Net spin moment per atom, work function and surface energy of films that contain germanium from calculation

Below are the calculated net spin moment per atom, work function and surface energy of 6 films that contain germanium. All values come from PBE calculations in VASP.

\begin{tabular}{lrrrrr}
\hline
crystal & crystal structure & film & net moment per atom (μB) & work function (eV) & surface energy (J/m²) \\
\hline
Fe3Ge(111) & Cu3Au type & 6.3 Å & 1.692 & 4.7 & 1.5 \\
MnCoGe(11-20) & P6\_3/mmc & 6.1 Å & 1.262 & 4.6 & 1.6 \\
MnAlGe(100) & P4/nmm & 7.8 Å & 0.840 & 4.6 & 1.4 \\
LaMn2Ge2(101) & I4/mmm & 3.8 Å & 1.306 & 4.5 & 1.4 \\
FeGe(10-10) & P6/mmm & 10.0 Å & 0.834 & 4.4 & 1.4 \\
Mn2SiGe(100) & P2\_1 & 13.9 Å & 0.737 & 4.3 & 1.5 \\
\hline
\end{tabular}

The work function and the net spin moment per atom tend to rise together: a larger work function usually comes with a larger net spin moment per atom. MnAlGe(100) does not follow this tendency: its work function is larger than that of LaMn2Ge2(101) (4.6 eV compared with 4.5 eV), yet its net spin moment per atom is smaller (0.840 μB compared with 1.306 μB). Fe3Ge(111) shows the largest work function in the table, 4.7 eV, while Mn2SiGe(100) shows the smallest, 4.3 eV.